For 10 crystals of space group I-4m2, volume per atom, Debye temperature and elastic constant C13 were calculated with PET-MAD-S 1.6 in UPET 0.3.1. The table sums up what came out.

```
crystal     volume per atom (Å³)  elastic Debye temperature (K)  C13 (GPa)
ScBSe3                     20.65                            366      30.12
Hg3SeS2                    27.33                            144      46.86
Ga2InAs3                   24.64                            288      43.96
Be2Cd3Se4S                 22.93                            254      49.10
ZnCd2S3                    23.28                            247      57.00
LaGa3Ag                    20.27                            272      56.63
Zn3Cd2SeS4                 22.32                            263      56.02
Ti4CN2                     10.99                            791      99.74
ZnHg2Te3                   33.02                            154      36.18
Si5Sn                      22.33                            443      54.56
```

- The volume per atom is largest for ZnHg2Te3, at 33.02 Å³, and smallest for Ti4CN2, at 10.99 Å³.
- In most cases a higher Debye temperature goes along with a smaller volume per atom.
- Si5Sn goes against this: its Debye temperature is higher than that of LaGa3Ag (443 K against 272 K), yet its volume per atom is larger (22.33 Å³ against 20.27 Å³).
- For volume per atom, the mean is 26.21 Å³ across the 3 crystals that contain zinc and 21.31 Å³ across the others.